A table of density and volume per atom for crystals of space group Pmc2_1 that contain germanium

Let me start with what is in the table: 14 crystals of space group Pmc2_1 that contain germanium and their density and volume per atom, each value from a VASP calculation with PBEsol.

| crystal | density (g/cm³) | volume per atom (Å³) |
|---|---|---|
| ZrPdGe2 | 8.2 | 17.297 |
| PtIrGe2 | 14.0 | 15.748 |
| Pt4SiGe | 16.3 | 14.937 |
| GaIr2Ge | 14.8 | 14.822 |
| TiPtGe2 | 9.9 | 16.307 |
| ZnGeO2 | 4.7 | 15.146 |
| Pt4Si3Ge | 12.8 | 15.224 |
| Ni4Si3Ge | 6.7 | 12.143 |
| Pd4Si3Ge | 8.1 | 14.863 |
| TiSiGe | 5.5 | 15.068 |
| TaSiGe | 9.8 | 15.834 |
| Si3Ge | 3.2 | 20.613 |
| PdPtGe2 | 11.6 | 16.019 |
| ZnGeN2 | 6.1 | 11.300 |

Of all the crystals here, Si3Ge gives the largest volume per atom, 20.613 Å³, and ZnGeN2 the smallest volume per atom, 11.300 Å³. Here the density doesn't say much about the volume per atom, and the two don't line up in any clear way. Density is the mean atomic mass divided by the volume per atom. With the mass in u and the volume in Å³, multiply by 1.6605 to get g/cm³. Look at this series, where one element moves down its group and nothing else changes: Ni4Si3Ge 12.143 Å³, Pd4Si3Ge 14.863 Å³, Pt4Si3Ge 15.224 Å³. The volume per atom goes up every time.